### The minimum direct gaps of crystals of space group P-6m2 that contain sulfur

Using HSEsol in VASP, we calculated the minimum direct gaps of 6 crystals of space group P-6m2 that contain sulfur, and the results are collected in the table below. Each structure had first been relaxed with PBE+D3(BJ), a separate method from that used for the calculations themselves. Mean atomic masses come straight from the formulae rather than from the calculations.

| crystal | mean atomic mass (u) | minimum direct gap (eV) |
|---|---|---|
| WMoS4 | 68.0 | 2.1 |
| WMo3S8 | 60.7 | 2.1 |
| GaInS2 | 62.2 | 1.8 |
| WMoSe2S2 | 83.6 | 1.7 |
| InS | 73.4 | 1.5 |
| WSeS | 98.3 | 1.5 |

Those 3 crystals that contain molybdenum come out at 2.0 eV for the mean minimum direct gap, and the remaining crystals at 1.6 eV. The mean atomic mass and the minimum direct gap pull in opposite directions for most of these crystals, a higher mean atomic mass generally coming with a smaller minimum direct gap. One pair that breaks the pattern is WMoS4 and GaInS2. Although WMoS4 has a higher mean atomic mass (68.0 u, compared with 62.2 u for GaInS2), its minimum direct gap is larger (2.1 eV, compared with 1.8 eV).